# Computed net spin moment per atom and Fermi velocity across crystals that contain iron

Using VASP 6.6.1 with revTPSS, the net spin moment per atom and Fermi velocity were calculated for 17 crystals that contain iron, and the table below gives the values. All calculations start from structures relaxed earlier with PBEsol. The mean atomic mass follows from the chemical formula alone and is not a result of the calculations.

| crystal | net moment per atom (μB) | mean Fermi velocity (×10⁵ m/s) | mean atomic mass (u) |
|---|---|---|---|
| Fe3Ni (C2/m) | 2.06 | 2.788 | 56.6 |
| FeO (rock salt) | 2.00 | 3.345 | 35.9 |
| MnFeNiPt (P4mm) | 1.88 | 4.123 | 91.1 |
| FeCo2Pt (P2/m) | 1.64 | 3.148 | 92.2 |
| FeCo2Ni (P4/mmm) | 1.64 | 3.434 | 58.1 |
| FePt (R-3m) | 1.61 | 4.519 | 125.5 |
| FePd (R-3m) | 1.59 | 3.986 | 81.1 |
| FeNi (P4/nmm) | 1.54 | 3.283 | 57.3 |
| GaFe2Co (Heusler) | 1.54 | 3.277 | 60.1 |
| MnFe (Cmme) | 1.50 | 2.448 | 55.4 |
| FeCoAuPd (Pmmm) | 1.32 | 3.359 | 104.5 |
| Fe2NiSi (F-43m) | 1.22 | 3.263 | 49.6 |
| GaFe2Au (Heusler) | 1.22 | 3.531 | 94.6 |
| FeNiPd2 (P2/m) | 1.11 | 3.204 | 81.8 |
| FePd3 (R-3m) | 0.98 | 3.876 | 93.8 |
| FePt3 (R-3m) | 0.91 | 4.552 | 160.3 |
| VFe2 (CdI2 type) | 0.70 | 3.010 | 54.2 |

With 4.552 ×10⁵ m/s, FePt3 shows the highest Fermi velocity of the set, whereas MnFe, at 2.448 ×10⁵ m/s, shows the lowest Fermi velocity. Where the Fermi velocity is higher, the mean atomic mass is mostly higher too. For FeO and FeCo2Pt the tendency does not hold. With 3.345 ×10⁵ m/s, the Fermi velocity of FeO is higher than the 3.148 ×10⁵ m/s of FeCo2Pt, yet its mean atomic mass, 35.9 u, is lower than 92.2 u. For FeO, the Fermi velocity is 3.345 ×10⁵ m/s and the mean atomic mass is 35.9 u. For FeCoAuPd, the Fermi velocity is nearly the same at 3.359 ×10⁵ m/s, while the mean atomic mass is clearly different at 104.5 u. Averaged over the 4 crystals that contain platinum, the Fermi velocity is 4.085 ×10⁵ m/s. For the remaining crystals the mean is 3.293 ×10⁵ m/s.